# Table of density of states near the Fermi level and volume per atom for crystals that contain tungsten

The table below lists the density of states near the Fermi level and volume per atom of 7 crystals that contain tungsten, calculated with r2SCAN in VASP. The mean atomic mass is taken from the formula of each crystal, not from the calculations.

```
crystal    structure  DOS within 0.2 eV of the Fermi level (states/eV per atom)  mean atomic mass (u)  volume per atom (Å³)
ZrNbW2N4        Pmm2                                                        0.2                  76.0                 10.68
ZrW2N3          Immm                                                        0.4                  83.5                 10.85
TiVWC2           R3m                                                        0.4                  61.3                 11.13
Zr2WMoN4          Cm                                                        0.3                  64.8                 11.15
Ti3Cu5IrW       Amm2                                                        0.6                  83.7                 13.72
HfW        CsCl type                                                        1.5                 181.2                 18.29
W2Ge           P-31m                                                        0.4                 146.8                 18.62
```

Of all entries, ZrNbW2N4 has the smallest volume per atom at 10.68 Å³, and W2Ge the largest at 18.62 Å³. Where the volume per atom is larger, the mean atomic mass is mostly higher as well. TiVWC2 goes against this trend. Its volume per atom is larger than that of ZrNbW2N4, 11.13 Å³ against 10.68 Å³. Yet its mean atomic mass is lower, 61.3 u against 76.0 u. For the 3 crystals in the table that contain zirconium, the mean volume per atom comes to 10.89 Å³. The remaining crystals have a mean of 15.44 Å³. The calculations say nothing about whether all of these crystals can be made. A number of them are known only in theory.